### Minimum direct gap and effective electron mass of crystals of space group R-3

This entry collects minimum direct gap and effective electron mass of 6 crystals of space group R-3. We calculated everything with LDA, using GPAW. Structures come from an earlier relaxation with PBE. The column for mean atomic mass is just taken from the formula, no calculation involved.

| crystal | minimum direct gap (eV) | electron mass (mₑ) | mean atomic mass (u) |
|---|---|---|---|
| Li2WGeO6 | 3.0 | 0.83 | 36.63 |
| Li2NbBiO6 | 1.5 | 0.75 | 41.18 |
| Li2TaNbO6 | 2.9 | 0.61 | 38.37 |
| LiBiO3 | 1.3 | 0.35 | 52.78 |
| ZnIn2SiO6 | 1.5 | 0.21 | 41.91 |
| AlInS3 | 1.3 | 0.11 | 47.60 |

Of all crystals in the table, Li2WGeO6 has the largest effective electron mass (0.83 mₑ) and AlInS3 the smallest effective electron mass (0.11 mₑ). Effective electron mass and mean atomic mass tend to move in opposite directions here: where the effective electron mass is larger, the mean atomic mass is mostly lower. Li2NbBiO6 and Li2TaNbO6 don't fit this. The effective electron mass of Li2NbBiO6 is larger (0.75 mₑ vs. 0.61 mₑ), but its mean atomic mass of 41.18 u is higher than the 38.37 u of Li2TaNbO6.